### Volume per atom and minimum optical phonon frequency of crystals that contain sulfur

I ran PET-MAD-S 1.6 calculations in UPET for 8 crystals that contain sulfur. The table gives their volume per atom and minimum optical phonon frequency. Mean atomic mass needs no calculation here. The formula alone gives it.

| crystal | structure | volume per atom (Å³) | mean atomic mass (u) | min. optical phonon at Γ (cm⁻¹) |
|---|---|---|---|---|
| Hg3Pb2S5 | I-4m2 | 29.54 | 118 | -48.32 |
| In2GeTe2S2 | Imm2 | 26.21 | 89 | -137.69 |
| Na2SrSnS4 | I-42m | 25.38 | 48 | 32.03 |
| MgPbS2 | P4/mmm | 22.91 | 74 | -102.25 |
| MgZn3Se2S2 | P3m1 | 21.93 | 55 | 46.41 |
| MgCu3Se2S2 | P3m1 | 19.92 | 55 | 43.31 |
| Li2TaNbS6 | R3 | 19.15 | 48 | 80.99 |
| AlCuMo2S8 | P2 | 18.30 | 45 | 60.91 |

The highest minimum optical phonon frequency belongs to Li2TaNbS6, with 80.99 cm⁻¹. The lowest belongs to In2GeTe2S2, with -137.69 cm⁻¹. Crystals with a higher minimum optical phonon frequency mostly have a smaller volume per atom. It is a tendency, not a strict rule. Compare Hg3Pb2S5 with In2GeTe2S2. Hg3Pb2S5 has the higher minimum optical phonon frequency of the two, -48.32 cm⁻¹ against -137.69 cm⁻¹. Its volume per atom is still larger, 29.54 Å³ against 26.21 Å³.

In the phonon table, a negative frequency stands for an imaginary one. An imaginary frequency means that the structure is not stable in this form.